### Poisson's ratio, Young's modulus, volume per atom and longitudinal speed of sound of crystals that contain titanium

We calculated Poisson's ratio, Young's modulus, volume per atom and longitudinal speed of sound for 18 crystals that contain titanium. The method was EAM, and the program was LAMMPS.

<table>
<tr><th>crystal</th><th>Poisson's ratio</th><th>Young's modulus (GPa)</th><th>volume per atom (Å³)</th><th>longitudinal speed of sound (km/s)</th></tr>
<tr><td>TiMo3 (Cmmm)</td><td>0.3041</td><td>245.80</td><td>16.041</td><td>6.207</td></tr>
<tr><td>TiTaW6 (Pmmm)</td><td>0.2881</td><td>330.05</td><td>16.226</td><td>5.026</td></tr>
<tr><td>TiTaMo2 (Pmmm)</td><td>0.3152</td><td>224.16</td><td>16.552</td><td>5.470</td></tr>
<tr><td>TiAlAg6 (Pmm2)</td><td>0.3637</td><td>83.22</td><td>17.206</td><td>4.043</td></tr>
<tr><td>TiTaMo2 (Imm2)</td><td>0.3076</td><td>220.66</td><td>16.577</td><td>5.369</td></tr>
<tr><td>TiMo6 (Fmmm)</td><td>0.3012</td><td>274.13</td><td>15.859</td><td>6.301</td></tr>
<tr><td>TiAg3 (Imm2)</td><td>0.3632</td><td>90.05</td><td>17.379</td><td>4.163</td></tr>
<tr><td>TiCu4Ag (F-43m)</td><td>0.3184</td><td>123.75</td><td>13.861</td><td>4.639</td></tr>
<tr><td>TiMo8 (I4/mmm)</td><td>0.2955</td><td>293.43</td><td>15.776</td><td>6.396</td></tr>
<tr><td>Mg7Ti (Fm-3m)</td><td>0.3106</td><td>53.81</td><td>21.719</td><td>5.989</td></tr>
<tr><td>Ti3Ag5 (Amm2)</td><td>0.3696</td><td>89.10</td><td>17.549</td><td>4.412</td></tr>
<tr><td>Ti6AgAu (Fm-3m)</td><td>0.3698</td><td>80.33</td><td>18.021</td><td>4.562</td></tr>
<tr><td>Ti3TaW4 (Cmmm)</td><td>0.3087</td><td>216.49</td><td>16.760</td><td>4.772</td></tr>
<tr><td>TiAlAg (P3m1)</td><td>0.3777</td><td>62.75</td><td>17.399</td><td>4.465</td></tr>
<tr><td>Ti2AlCu (P4/mmm)</td><td>0.3576</td><td>71.81</td><td>16.032</td><td>4.973</td></tr>
<tr><td>TiCuW (P4/nmm)</td><td>0.2880</td><td>185.61</td><td>15.355</td><td>4.769</td></tr>
<tr><td>TiMo7 (Cmmm)</td><td>0.3007</td><td>279.35</td><td>15.829</td><td>6.319</td></tr>
<tr><td>TiMo3 (P4/mmm)</td><td>0.2948</td><td>268.90</td><td>15.950</td><td>6.391</td></tr>
</table>

The Poisson's ratio and the volume per atom tend to rise together. TiCu4Ag and TiTaW6 go against the tendency. The Poisson's ratio is higher for TiCu4Ag, at 0.3184 against 0.2881. Its volume per atom is still smaller, at 13.861 Å³ against 16.226 Å³. The volume per atom ranges from 13.861 Å³ for TiCu4Ag to 21.719 Å³ for Mg7Ti. Consider Mg7Ti and Ti3TaW4. Their Poisson's ratio is almost equal, at 0.3106 and 0.3087. Their volume per atom is not, at 21.719 Å³ and 16.760 Å³. For the 3 crystals that contain copper, the mean volume per atom is 15.083 Å³. For the rest it is 16.990 Å³.